### Films that contain aluminium: work function and density of states near the Fermi level

The table below lists 13 films that contain aluminium. For each crystal it gives the work function and density of states near the Fermi level. All values were calculated with PBE in CP2K. All structures had been relaxed in advance. That relaxation used PBEsol, a different method.

\begin{tabular}{lrrrr}
\hline
crystal & crystal structure & film & work function (eV) & DOS within 0.2 eV of the Fermi level (states/eV per atom) \\
\hline
CaYAl4Si4(11-20) & – & 8 Å, Y at the surface & 4.111 & 0.464 \\
Al5Ni2IrRu2(110) & P4mm & 4.2 Å & 4.949 & 0.951 \\
Al2GaPt3(110) & – & 13 Å, Ga at the surface & 4.809 & 0.386 \\
TiAl3Cu(11-20) & P3m1 & 8.3 Å & 3.985 & 0.755 \\
Ti3TaAl6Ni2(100) & P2/m & 6.7 Å & 4.644 & 0.791 \\
ZnAlPd(110) & half-Heusler & 6.2 Å & 4.232 & 0.359 \\
Al2Pt3Ge(110) & – & 13 Å, Ge at the surface & 4.614 & 0.397 \\
Mg3Sc3Al2(111) & – & 10 Å, Mg at the surface & 4.043 & 1.006 \\
Ti2Al2CN(010) & Imm2 & 4.2 Å & 3.737 & 0.647 \\
Al3Ni2Pt(010) & Cmmm & 18.5 Å & 4.897 & 0.391 \\
Al4CuRu(100) & I422 & 11.9 Å & 4.239 & 0.508 \\
ZnAlPd4(100) & Pmn2\_1 & 8.1 Å & 4.496 & 0.377 \\
ZrAl3(100) & I4/mmm & 8.0 Å & 4.400 & 0.517 \\
\hline
\end{tabular}

Which crystal has the largest work function? The answer is Al5Ni2IrRu2(110), with 4.949 eV. The smallest work function is found for Ti2Al2CN(010), with 3.737 eV. Sorting the crystals by density of states near the Fermi level does not sort them by work function. No clear link between the two appears here. Take the 3 crystals that contain nickel. Their work function averages 4.830 eV. The other crystals average 4.267 eV.